The volume per atom and formation energy given here for 9 crystals of space group P-3m1 that contain carbon are calculated values (r2SCAN, the unnamed code). Unlike the other columns, the mean atomic mass was derived from the formula.

```
crystal,mean atomic mass (u),volume per atom (Å³),formation energy (eV/atom)
Hf8Mo4CN3,116.61,15.6,-0.671
Ti4V2CN,39.92,13.0,-0.657
Zr2TaC3,66.57,12.3,-0.991
Ti3Al2Mo3C4,44.45,12.3,-0.615
ZrTa5C6,89.00,11.4,-0.810
V3MoC2,45.47,11.2,-0.493
TaMoC2,75.23,11.1,-0.137
NbV2B2C,38.07,10.3,-0.523
LiAgB2C2,26.74,8.8,-0.062
```

With some exceptions, the crystals with a larger volume per atom are those with a lower formation energy. An exception is Hf8Mo4CN3: its volume per atom is larger than that of Zr2TaC3 (15.6 Å³ against 12.3 Å³), yet its formation energy is higher (−0.671 eV/atom against −0.991 eV/atom). Ti4V2CN and ZrTa5C6 also depart from the trend. Ti4V2CN has the larger volume per atom (13.0 Å³ against 11.4 Å³) but the higher formation energy (−0.657 eV/atom against −0.810 eV/atom). With −0.062 eV/atom, the formation energy of LiAgB2C2 is the highest in the set. With −0.991 eV/atom, that of Zr2TaC3 is the lowest.